**Calculated mean nearest-neighbour distance and net spin moment per atom of crystals of space group Cm**

Listed here are 7 crystals of space group Cm with their mean nearest-neighbour distance and net spin moment per atom, all calculated at the PBE level using VASP.

| crystal | mean nearest-neighbour distance (Å) | net moment per atom (μB) |
|---|---|---|
| Mn2TeS | 2.5177 | 2.5 |
| MgMnSe2 | 2.5617 | 1.2 |
| MgMnGe2N4 | 1.8955 | 0.6 |
| TiVO4 | 1.8342 | 0.2 |
| Mg2ZnCdCu2O6 | 2.0012 | 0.2 |
| MgCu5O6 | 1.9553 | 0.2 |
| TiAlIn4As5P | 2.5626 | 0.1 |

TiAlIn4As5P has the largest mean nearest-neighbour distance in the table (2.5626 Å), and TiVO4 the smallest mean nearest-neighbour distance (1.8342 Å). The values give no clear sign that mean nearest-neighbour distance and net spin moment per atom are connected in this set. MgMnSe2 and TiAlIn4As5P have nearly the same mean nearest-neighbour distance (2.5617 Å and 2.5626 Å) but clearly different net spin moments per atom (1.2 μB and 0.1 μB).